None of the values in this table are measured. The densities of states near the Fermi level of these 10 crystals of space group I4/mcm come from WC calculations carried out in FLEUR. Keep in mind that the structures were not relaxed with the same method: the relaxation was done with r2SCAN. Unlike the other columns, the mean atomic mass needs no calculation, since the formula alone fixes it.

```
crystal  DOS within 0.2 eV of the Fermi level (states/eV per atom)  mean atomic mass (u)
Hf2Ni                                                        1.038                138.56
GaHgTe2                                                      0.534                131.38
Zr2Ir                                                        1.093                124.89
RuSn2                                                        0.665                112.83
CoMo2                                                        1.077                 83.61
Zr2Ni                                                        1.066                 80.38
Mo2B                                                         0.715                 67.57
Mn2P                                                         1.166                 46.95
Mn2B                                                         0.812                 40.23
Al2Cu                                                        0.339                 39.17
```

The density of states near the Fermi level runs from 0.339 states/eV per atom for Al2Cu up to 1.166 states/eV per atom for Mn2P. For this set of crystals, mean atomic mass and density of states near the Fermi level appear to be unrelated.